### Band gaps for a set of crystals that contain phosphorus

This table gathers calculated values of band gaps for 14 crystals that contain phosphorus. The calculations used PBE+D3(BJ) and were run in SIESTA 5.4.2. All structures had been relaxed with PBE before these calculations. The mean atomic mass is not a calculated result but follows directly from the formula. Band gaps calculated with PBE+D3(BJ) are usually smaller than measured ones.

\begin{tabular}{lrr}
\hline
crystal & mean atomic mass (u) & band gap (eV) \\
\hline
LiPN2 (I-42d) & 16 & 3.7 \\
Al6AsP5 (R3) & 33 & 1.9 \\
Al3Ga3AsP5 (P1) & 43 & 1.5 \\
Al2GaAsP2 (Imm2) & 43 & 1.5 \\
Al3In3AsP5 (P1) & 55 & 1.5 \\
Al4InAs2P3 (R3m) & 47 & 1.4 \\
GaBP2 (I2\_12\_12\_1) & 36 & 0.9 \\
Al3BP4 (Cm) & 27 & 0.9 \\
AlIn5AsP5 (P1) & 69 & 0.8 \\
Al4SbAsP2 (Cm) & 46 & 0.8 \\
AlGa2B2P5 (R3m) & 34 & 0.7 \\
In6AsP5 (R3) & 77 & 0.4 \\
In5As3P2 (R3m) & 86 & 0.0 \\
Ga2In3As3P2 (R3m) & 77 & 0.0 \\
\hline
\end{tabular}

Crystals with a higher mean atomic mass tend to have a smaller band gap. For Al3In3AsP5 and AlGa2B2P5 the pattern is reversed: Al3In3AsP5 leads in mean atomic mass (55 u against 34 u), yet its band gap is larger (1.5 eV against 0.7 eV).